**Calculated formation energy and mean nearest-neighbour distance of crystals that contain tantalum**

For this report I calculated the formation energy and mean nearest-neighbour distance of 7 crystals that contain tantalum, using optB88-vdW in SIESTA, and the results are gathered in the table below.

| crystal | structure | formation energy (eV/atom) | mean nearest-neighbour distance (Å) |
|---|---|---|---|
| TaV2 | cubic Laves | -0.10 | 2.665 |
| HfTa3Si8 | Amm2 | -0.24 | 2.553 |
| TaMo3S8 | P-6m2 | -1.25 | 2.445 |
| Ta3WC4 | Pm-3m | -0.52 | 2.230 |
| TaNb4N5 | C2/m | -1.37 | 2.178 |
| HfTa3O8 | C2/m | -3.11 | 2.040 |
| TaSbO5 | I4mm | -1.87 | 1.915 |

- Broadly speaking, the mean nearest-neighbour distance and the formation energy rise together, though there are some exceptions.
- One exception concerns TaMo3S8 and Ta3WC4. The mean nearest-neighbour distance is larger for TaMo3S8 (2.445 Å) than for Ta3WC4 (2.230 Å), while the formation energy of TaMo3S8, at -1.25 eV/atom, is lower than that of Ta3WC4, at -0.52 eV/atom.
- Of the crystals in the table, TaV2 has the highest formation energy (-0.10 eV/atom) and HfTa3O8 has the lowest formation energy (-3.11 eV/atom).